Crystals of space group Pmn2_1: density and volume per atom

For 16 crystals of space group Pmn2_1, the density and volume per atom were obtained from PBE calculations carried out with GPAW, and the results are collected in the following table.

| crystal | density (g/cm³) | volume per atom (Å³) |
|---|---|---|
| SrCa2MgSi2 | 2.399 | 28.639 |
| Al2SeS | 2.685 | 25.514 |
| SrCa2MgGe2 | 3.190 | 29.266 |
| SrCa2MgSn2 | 3.542 | 33.562 |
| GaAlAs2 | 4.303 | 23.785 |
| SrCa2MgPb2 | 4.857 | 34.559 |
| LaTiSi2 | 5.069 | 19.896 |
| ZrNiSi2 | 5.904 | 14.491 |
| In2AsN | 6.103 | 21.668 |
| AlNi2As | 6.707 | 13.573 |
| ZnNiB | 6.860 | 10.883 |
| TiTaO4 | 7.062 | 11.476 |
| HfTiNi2Sn2 | 8.785 | 18.309 |
| CoAuGe2 | 10.379 | 16.046 |
| HfTaSiGe | 10.910 | 17.510 |
| HfIrSi2 | 11.470 | 15.450 |

A higher density is usually accompanied by a smaller volume per atom in this table. Not every crystal fits. SrCa2MgPb2 has a higher density than Al2SeS (4.857 g/cm³ against 2.685 g/cm³), but a larger volume per atom (34.559 Å³ against 25.514 Å³). SrCa2MgPb2 takes up more volume per atom than Al2SeS yet is denser. The heavier average mass of its atoms, 101.1 u against 41.2 u, accounts for this. The extremes of the volume per atom in this set are SrCa2MgPb2, at 34.559 Å³, and ZnNiB, at 10.883 Å³, the former being the largest and the latter the smallest. Those 4 crystals in the table that contain calcium average 31.506 Å³ in volume per atom, while the others average 17.383 Å³. Descending one group of the periodic table, as in SrCa2MgSi2 28.639 Å³, SrCa2MgGe2 29.266 Å³, SrCa2MgSn2 33.562 Å³, SrCa2MgPb2 34.559 Å³, the volume per atom rises steadily.